**Calculated shear modulus, birefringence and elastic constant C12 across crystals of space group P-4m2**

We computed shear modulus, birefringence and elastic constant C12 with PBE in VASP 6.6.1 for 6 crystals of space group P-4m2, and the table gives the results.

```
crystal   shear modulus (GPa)  birefringence, extraordinary less ordinary index  C12 (GPa)
RbMgScN2                 18.6                                            −0.351       50.5
GaAlN2                  110.8                                            −0.007       43.0
AlBN2                   177.5                                             0.005       41.0
ZnBeS2                   45.8                                             0.027       30.2
Mg2SeS                   18.0                                             0.002       27.2
Mg4Te3S                  13.6                                             0.017       23.0
```

On the whole, a crystal with a higher elastic constant C12 usually has a lower birefringence. The tendency does not hold for AlBN2 and Mg2SeS. The elastic constant C12 is 41.0 GPa for AlBN2 and 27.2 GPa for Mg2SeS, while the birefringence is 0.005 and 0.002 respectively, so the birefringence of AlBN2 is higher. The 3 crystals that contain sulfur have a mean elastic constant C12 of 26.8 GPa, and the others one of 44.8 GPa.